The table below lists the density and mean nearest-neighbour distance of 14 crystals of space group P3m1 that contain bismuth, calculated with PBEsol in VASP.

| crystal | density (g/cm³) | mean nearest-neighbour distance (Å) |
|---|---|---|
| Ga3Bi2As | 6.796 | 2.5938 |
| InCuAuBi | 11.340 | 2.6782 |
| GaBiN2 | 8.128 | 2.0514 |
| CuBiTe2 | 6.941 | 2.6750 |
| ScBiO3 | 7.636 | 2.2117 |
| InCuSnBi | 8.566 | 2.7609 |
| Mg3BiSb | 5.032 | 2.9129 |
| InNi2CuBi | 10.091 | 2.5309 |
| InNi3AuBi | 12.603 | 2.6298 |
| InNi2AgBi | 10.291 | 2.6101 |
| MgZnBiI | 4.981 | 2.7435 |
| InNi2AuBi | 11.942 | 2.6181 |
| SrMgCuBi2 | 6.902 | 2.9058 |
| Ga2In2BiSbP2 | 5.737 | 2.5657 |

Knowing the density of a crystal here tells you little about its mean nearest-neighbour distance. A series in which one element moves down its group shows the density increasing at every step: InNi2CuBi 10.091 g/cm³, InNi2AgBi 10.291 g/cm³, InNi2AuBi 11.942 g/cm³. Start with the extremes: the density is highest for InNi3AuBi, at 12.603 g/cm³, and lowest for MgZnBiI, at 4.981 g/cm³.